Overview of the mean nearest-neighbour distance and band gap of sheets that contain bismuth

I computed the mean nearest-neighbour distance and band gap of 8 sheets that contain bismuth at the LDA level with Quantum ESPRESSO, and the table below summarizes the values.

| crystal | mean nearest-neighbour distance (Å) | band gap (eV) |
|---|---|---|
| TaBiSe4 | 2.60 | 0.0 |
| GeBiSbS4 | 2.64 | 0.0 |
| Bi2S3 | 2.75 | 1.0 |
| TaNbBi2Se8 | 2.60 | 0.0 |
| Bi2Te3 | 3.06 | 0.9 |
| Bi2Se3 | 2.86 | 0.8 |
| BiSbSe3 | 2.82 | 0.6 |
| NbBiSe4 | 2.61 | 0.0 |

Looking at the mean nearest-neighbour distances and band gaps together, a larger mean nearest-neighbour distance is mostly accompanied by a larger band gap. This does not hold for Bi2Se3 and Bi2S3. Although the mean nearest-neighbour distance of Bi2Se3 is larger (2.86 Å compared with 2.75 Å), its band gap of 0.8 eV is smaller than the 1.0 eV of Bi2S3.